Defect formation energy and gap between filled and empty levels of tellurium vacancies

I ran 10 tellurium vacancies through GPAW at the PBEsol level. The table gives their defect formation energy and gap between filled and empty levels.

| crystal | crystal structure | defect | defect formation energy (eV) | gap between filled and empty levels (eV) |
|---|---|---|---|---|
| Zn2Hg3Te4Se | R3m | Te vacancy (site 4 of 4), cell of 29 atoms | 1.68 | 0.00 |
| Bi3SbTe3Se3 | – | Te vacancy (next to 4 Bi and 2 Sb), sheet, cell of 19 atoms | 1.80 | 0.00 |
| BiSb3Te6 | – | Te vacancy (site 4 of 6), sheet, cell of 19 atoms | 1.77 | 0.12 |
| Sn2TeS3 | R-3m | Te vacancy, cell of 23 atoms | 0.69 | 0.12 |
| GeTe | Cm | Te vacancy, −1.6% biaxial strain in the (10-10) plane, cell of 31 atoms | 1.95 | 0.14 |
| Ge4TeSe3 | R3m | Te vacancy, cell of 31 atoms | 1.61 | 0.14 |
| GaGeTe | – | Te vacancy, sheet, cell of 23 atoms | 2.49 | 0.15 |
| Rb2Te | antifluorite | Te vacancy, cell of 23 atoms | 3.48 | 0.47 |
| MgZn2Cd2Te5 | R3m | Te vacancy (next to 1 Mg and 3 Zn), cell of 29 atoms | 3.27 | 0.96 |
| MgZn6Te7 | R3m | Te vacancy (site 3 of 7), cell of 41 atoms | 3.26 | 0.98 |

There is a rough trend. A higher defect formation energy mostly comes with a larger gap between filled and empty levels. Compare the Te vacancy in Bi3SbTe3Se3 with the Te vacancy in Ge4TeSe3. The Te vacancy in Bi3SbTe3Se3 has a higher defect formation energy (1.80 eV against 1.61 eV). Its gap between filled and empty levels, though, is smaller: 0.00 eV against 0.14 eV. The Te vacancy in Zn2Hg3Te4Se and the Te vacancy in Sn2TeS3 are another exception. The Te vacancy in Zn2Hg3Te4Se has the higher defect formation energy, 1.68 eV against 0.69 eV. Still, its gap between filled and empty levels is smaller, 0.00 eV against 0.12 eV. The mean gap between filled and empty levels is 0.65 eV for the 3 crystals that contain zinc. For all others it is 0.16 eV.

The defect energies assume neutral defects. Atoms are exchanged with the pure elements.